Table of density of states near the Fermi level, formation energy, lattice parameter a and density for crystals of space group Cmmm that contain oxygen

The density of states near the Fermi level, formation energy, lattice parameter a and density of 6 crystals of space group Cmmm that contain oxygen were obtained from vdW-DF-C09 calculations run in SIESTA, and the results are tabulated here.

| crystal | DOS within 0.2 eV of the Fermi level (states/eV per atom) | formation energy (eV/atom) | a (Å) | density (g/cm³) |
|---|---|---|---|---|
| TaSO | 0.487 | -2.0118 | 6.6949 | 8.4 |
| WSO | 0.403 | -1.3366 | 6.8800 | 9.0 |
| IrSO | 0.565 | -0.7142 | 6.3165 | 9.8 |
| RuSO | 0.638 | -0.9003 | 6.2630 | 6.1 |
| NbSO | 0.529 | -1.9966 | 6.7141 | 5.1 |
| TiWO4 | 0.587 | -2.7161 | 6.6285 | 7.6 |

The lattice parameter a ranged from 6.2630 Å for RuSO to 6.8800 Å for WSO. Where the lattice parameter a was larger, the density of states near the Fermi level was usually lower. NbSO and TaSO went against this. With a lattice parameter a of 6.7141 Å, NbSO exceeded TaSO, at 6.6949 Å, yet the density of states near the Fermi level of NbSO was 0.529 states/eV per atom and thus higher than the 0.487 states/eV per atom of TaSO.